## Table: change in volume per atom and substitution energy of point defects in crystals that contain oxygen

Below: change in volume per atom and substitution energy for 11 point defects in crystals that contain oxygen, as calculated with PBE in VASP.

\begin{tabular}{lrrrr}
\hline
crystal & crystal structure & defect & change in volume (\%) & substitution energy (eV) \\
\hline
ScZnInO4 & Imma & Mn-doped, cell of 28 atoms & -1.129 & 4.829 \\
InGaZnO4 & R3m & Ti-doped, cell of 28 atoms & 1.853 & -2.417 \\
MgZn3O4 & Amm2 & Al-doped, cell of 32 atoms & -0.210 & -2.755 \\
Si2GeO6 & C2 & In-doped, cell of 36 atoms & 3.760 & 6.965 \\
VO & I4/mmm & Ti-doped, cell of 32 atoms & 0.422 & -1.266 \\
Ba2SrTi3O9 & Amm2 & Fe-doped, cell of 30 atoms & -0.267 & 6.336 \\
ZrHf3O8 & I-42m & Si-doped, cell of 48 atoms & -1.072 & 3.047 \\
W3MoO12 & Amm2 & F-doped, cell of 32 atoms & -0.669 & -1.082 \\
Mg3ZnO4 & P2\_1/m & N-doped, cell of 32 atoms & 0.435 & 5.032 \\
TiO2 & P4\_2/mnm & N-doped, cell of 24 atoms & 0.689 & 4.935 \\
In2O3 & R-3c & Mo-doped, cell of 30 atoms & -0.223 & 0.666 \\
\hline
\end{tabular}

The change in volume per atom ranged from -1.129 % for Mn-doped ScZnInO4 up to 3.760 % for In-doped Si2GeO6. Across these crystals, the change in volume per atom showed no clear dependence on the substitution energy.